Results for crystals of space group Cm: density and mean nearest-neighbour distance

For 13 crystals of space group Cm, the table shows density and mean nearest-neighbour distance. These are results of GFN1-xTB calculations run in tblite. Unlike the other columns, mean atomic mass follows from the formula alone.

```
crystal       mean atomic mass (u)  density (g/cm³)  mean nearest-neighbour distance (Å)
Al3GaP4                       34.3             2.63                                 2.40
Si6SnC                        37.4             3.19                                 2.21
Si7GeSn2                      50.7             3.53                                 2.43
Al2Ga2InAsP4                  50.7             3.72                                 2.40
SiGeC                         37.6             4.10                                 1.89
Al2Ga2As3P                    56.1             4.15                                 2.41
AlInAsP                       61.9             4.35                                 2.41
Al2Ga2SbAs2P                  62.0             4.39                                 2.42
Be2TeSe                       56.1             4.84                                 2.28
In3AsP2                       80.2             4.93                                 2.59
Ge5Sn7                        99.5             5.67                                 2.58
NbW3SeS7                      79.0             7.71                                 2.42
TaW3S8                        82.4             8.25                                 2.41
```

As a rule, though with exceptions, a crystal with a larger mean nearest-neighbour distance here also has a higher mean atomic mass. One exception: Si7GeSn2 has a larger mean nearest-neighbour distance than TaW3S8, 2.43 Å against 2.41 Å, but a lower mean atomic mass, 50.7 u against 82.4 u. In3AsP2 has the largest mean nearest-neighbour distance in the table, at 2.59 Å, and SiGeC the smallest, at 1.89 Å.